Using PBE as implemented in Quantum ESPRESSO 7.5, the density of states near the Fermi level, degree of spin polarisation near the Fermi level and maximum atomic spin moment were calculated for 6 crystals of space group P4mm that contain carbon. The results are shown below. The mean atomic mass is taken from the formula, not computed in the calculations.

| crystal | DOS within 0.2 eV of the Fermi level (states/eV per atom) | degree of spin polarisation (%) | mean atomic mass (u) | max. spin moment of an atom (μB) |
|---|---|---|---|---|
| Hf3CrC2N2 | 0.24 | 21 | 79.9 | 2.386 |
| Ga2Fe3Co3C | 0.66 | 64 | 55.1 | 2.313 |
| SrV2C2 | 0.70 | 3 | 42.7 | 0.141 |
| BaV2C2 | 0.76 | 8 | 52.6 | 0.212 |
| Mn3Cd2Ni3C2 | 0.84 | 16 | 59.0 | 2.026 |
| Cd2Fe3Ni3C2 | 0.90 | 14 | 59.2 | 1.918 |

Crystals with a higher degree of spin polarisation near the Fermi level mostly have a larger maximum atomic spin moment as well. Check Ga2Fe3Co3C and Hf3CrC2N2 for yourself. Ga2Fe3Co3C has the higher degree of spin polarisation near the Fermi level (64 %, against 21 % for Hf3CrC2N2), yet its maximum atomic spin moment (2.313 μB) is smaller than that of Hf3CrC2N2 (2.386 μB). Of the crystals in the table, Ga2Fe3Co3C has the highest degree of spin polarisation near the Fermi level, 64 %, and SrV2C2 the lowest, 3 %.